The table lists the lattice parameter a, elastic constant C11 and density of 11 crystals with the Heusler structure that contain silver, calculated with PET-OMat-S in UPET.

<table>
<tr><th>crystal</th><th>a (Å)</th><th>C11 (GPa)</th><th>density (g/cm³)</th></tr>
<tr><td>Li2AgBi</td><td>6.7516</td><td>28</td><td>7.1</td></tr>
<tr><td>NiAg2Sn</td><td>6.5211</td><td>79</td><td>9.4</td></tr>
<tr><td>MgAlAg2</td><td>6.5151</td><td>89</td><td>6.4</td></tr>
<tr><td>TiAl2Ag</td><td>6.4001</td><td>120</td><td>5.3</td></tr>
<tr><td>LiAlAg2</td><td>6.3376</td><td>94</td><td>6.5</td></tr>
<tr><td>Li2AgAu</td><td>6.2933</td><td>50</td><td>8.5</td></tr>
<tr><td>Li2AlAg</td><td>6.2740</td><td>44</td><td>4.0</td></tr>
<tr><td>Ni2AgSn</td><td>6.1737</td><td>139</td><td>9.7</td></tr>
<tr><td>Al2NiAg</td><td>6.0903</td><td>148</td><td>6.5</td></tr>
<tr><td>Ni2AgGe</td><td>5.9683</td><td>142</td><td>9.3</td></tr>
<tr><td>Ni2AgSi</td><td>5.8624</td><td>167</td><td>8.4</td></tr>
</table>

The density ranges from 4.0 g/cm³ for Li2AlAg to 9.7 g/cm³ for Ni2AgSn. Sorting by density gives no clear order in elastic constant C11. Averaged over the 5 crystals that contain aluminium, the density is 5.7 g/cm³, against 8.7 g/cm³ for the remainder.